## Table of maximum gap near the Fermi level and change in volume per atom for point defects in crystals that contain tungsten

VASP 6.6.1 was used to calculate maximum gap near the Fermi level and change in volume per atom at the PBE level for 13 point defects in crystals that contain tungsten, and the table reports the values obtained.

```
crystal	crystal structure	defect	max. gap near the Fermi level (eV)	change in volume (%)
CaWO4	I4_1/a	Nb-doped, cell of 24 atoms	3.8	-0.43
Li2HfWO6	R3	Sc-doped, cell of 40 atoms	2.9	0.30
ZnCdW2O8	P2	12.5% N	1.7	3.20
TiWBi2O8	C2	6.25% N	1.2	3.54
WMoO6	P4mm	F-doped, cell of 32 atoms	0.3	0.10
Ca2WMoO8	I-4	Y-doped, cell of 24 atoms	3.4	-2.32
WO3	Cmcm	8.33% F	0.7	-0.78
WTeO6	R-3	V-doped, +1% biaxial strain in the (0001) plane, cell of 32 atoms	1.5	0.50
HgWTeO6	P-42_1m	V-doped, cell of 36 atoms	1.8	4.29
WSBr	F-43m	25% Te	0.3	2.56
BaCaW2O8	I-4	Cl-doped, cell of 24 atoms	3.0	5.52
MgZnW2O8	P2	Nb-doped, cell of 24 atoms	3.0	0.83
W3MoO12	Pmm2	V-doped, cell of 32 atoms	0.4	-0.33
```

Splitting the table into the 3 crystals that contain calcium and the remainder gives mean maximum gaps near the Fermi level of 3.4 eV and 1.4 eV, respectively. In this set of crystals, maximum gap near the Fermi level shows no clear dependence on change in volume per atom.